Calculated values of density and volume per atom are reported here for 18 crystals of space group Fm-3m. They were obtained with the unnamed plane-wave code at the PBE level. The mean atomic mass requires no calculation, being determined by the composition of each crystal.

| crystal | mean atomic mass (u) | density (g/cm³) | volume per atom (Å³) |
|---|---|---|---|
| Cs2SnI6 | 127.3 | 4.37 | 48.4 |
| Nb8H | 82.7 | 8.11 | 16.9 |
| GaSe3 | 76.7 | 6.24 | 20.4 |
| MnIr3O6 | 72.8 | 10.70 | 11.3 |
| Ga7As | 70.4 | 6.09 | 19.2 |
| Zn8H | 58.2 | 6.88 | 14.1 |
| CdS3 | 52.1 | 4.79 | 18.1 |
| Zn3H | 49.3 | 6.08 | 13.5 |
| BaBe3 | 41.1 | 3.65 | 18.7 |
| Cs2CaPtC6N6 | 41.1 | 2.80 | 24.4 |
| K | 39.1 | 0.77 | 84.0 |
| ScInF6 | 34.2 | 3.24 | 17.5 |
| ScAl3 | 31.5 | 2.90 | 18.0 |
| Mg7V | 27.6 | 2.12 | 21.6 |
| Na3Al | 24.0 | 1.42 | 28.2 |
| Na2MnAlC6N6 | 17.8 | 1.85 | 15.9 |
| Mg2ZrH6 | 16.2 | 2.44 | 11.0 |
| C | 12.0 | 2.66 | 7.5 |

The density ranges from 0.77 g/cm³ for K to 10.70 g/cm³ for MnIr3O6. As a rule, though not in every case, the mean atomic mass is higher for crystals whose density is higher. A comparison of Zn8H and Cs2SnI6 runs against this tendency. Zn8H has the higher density of the two (6.88 g/cm³ against 4.37 g/cm³), while its mean atomic mass (58.2 u) is lower than that of Cs2SnI6 (127.3 u). The volume per atom is 48.4 Å³ for Cs2SnI6 and 14.1 Å³ for Zn8H. This difference outweighs the heavier atoms of Cs2SnI6, which is why Cs2SnI6 is the less dense crystal, density being the ratio of mean atomic mass to volume per atom. Taking the 3 entries that contain aluminium separately, we obtain a mean density of 2.06 g/cm³, against 4.73 g/cm³ for the rest of the table.